Computed band gap, ionisation energy and electron affinity for single layers that contain selenium

For 13 single layers that contain selenium, we calculated the band gap, ionisation energy and electron affinity. The calculations used HSE06 and were carried out in VASP. The atomic positions and cells come from an earlier relaxation with r2SCAN.

```
crystal	band gap (eV)	ionisation energy (eV)	electron affinity (eV)
GaSe	2.91	6.30	3.396
Pt3Se4S2	2.05	6.26	4.217
PtSe2	1.93	6.15	4.219
MoTeSe	1.65	5.39	3.739
Sc4Te3Se3	1.28	5.86	4.574
Bi5SbTe2Se7	1.23	6.11	4.877
Bi5SbSe9	1.19	6.14	4.947
Bi2Sb4Te3Se6	1.12	5.82	4.703
Bi2Sb4TeSe8	1.01	5.89	4.875
Bi2Sb4Se9	1.01	5.92	4.913
BiAs5Te7Se2	0.90	5.31	4.415
HfTiSe4	0.69	5.77	5.087
In2Sb4Te3Se6	0.67	5.73	5.057
```

The band gap and the ionisation energy mostly move together. A larger band gap usually comes with a higher ionisation energy. MoTeSe and Bi2Sb4Se9 go against this tendency. MoTeSe has the larger band gap, 1.65 eV against 1.01 eV. Yet its ionisation energy is lower, 5.39 eV against 5.92 eV. The mean ionisation energy comes to 5.73 eV for the 7 crystals that contain tellurium. It comes to 6.09 eV for all the others.